Crystals with the wurtzite structure that contain oxygen: lattice parameters a

Calculations with MACE-MPA-0 in MACE 0.3.16 were carried out for 7 crystals with the wurtzite structure that contain oxygen, and the resulting lattice parameters a are tabulated below. The mean atomic mass column follows directly from the formula, not from the calculations.

| crystal | mean atomic mass (u) | a (Å) |
|---|---|---|
| HgO | 108.3 | 3.7840 |
| CdO | 64.2 | 3.6842 |
| PdO | 61.2 | 2.9125 |
| ZnO | 40.7 | 3.2836 |
| CuO | 39.8 | 3.2157 |
| MgO | 20.2 | 3.2871 |
| BeO | 12.5 | 2.7143 |

Where the mean atomic mass is higher, the lattice parameter a is usually larger too. This does not hold for PdO and MgO. The mean atomic mass of PdO is higher, 61.2 u against 20.2 u, while its lattice parameter a is smaller, 2.9125 Å against 3.2871 Å. For ZnO 3.2836 Å, CdO 3.6842 Å, HgO 3.7840 Å, differing only in one element taken down a group, each step raises the lattice parameter a. The largest lattice parameter a in the table is found for HgO (3.7840 Å), the smallest for BeO (2.7143 Å).